# Table of band gap and electron affinity for films that contain aluminium

Table lists 11 films that contain aluminium with band gap and electron affinity, calculated with PBE0@PBE in GPAW. Before the runs, all structures had been relaxed with r2SCAN.

| crystal | crystal structure | film | band gap (eV) | electron affinity (eV) |
|---|---|---|---|---|
| InAlSb2(11-20) | P3m1 | 6.7 Å | 1.7 | 3.93 |
| Al2InBP4(11-20) | P3m1 | 5.6 Å | 1.8 | 4.16 |
| AlAs(110) | zinc blende | 10.0 Å | 2.1 | 4.01 |
| Ga3AlAs4(11-20) | P3m1 | 6.0 Å | 2.2 | 3.91 |
| Al2BAsP2(100) | Imm2 | 9.2 Å | 2.3 | 3.97 |
| Al2GaAs3(11-20) | P3m1 | 8.0 Å | 2.5 | 3.55 |
| Al4SbAs2P(11-20) | P3m1 | 8.2 Å | 2.6 | 3.23 |
| Al2GaInSbAs3(010) | Cm | 4.2 Å | 3.0 | 3.03 |
| AlGaInN3(100) | P2_1 | 9.8 Å | 3.2 | 3.43 |
| Al2Se3(010) | Cc | 6.7 Å | 3.7 | 3.11 |
| YAlO3(11-20) | R-3c | 10.5 Å | 6.5 | 1.66 |

Of all entries, YAlO3(11-20) has the largest band gap and InAlSb2(11-20) the smallest (6.5 eV and 1.7 eV). Where the band gap is larger, the electron affinity is mostly smaller. AlAs(110) and InAlSb2(11-20) go against the trend. Band gap: 2.1 eV and 1.7 eV. Electron affinity: 4.01 eV and 3.93 eV, so the electron affinity of AlAs(110) is larger.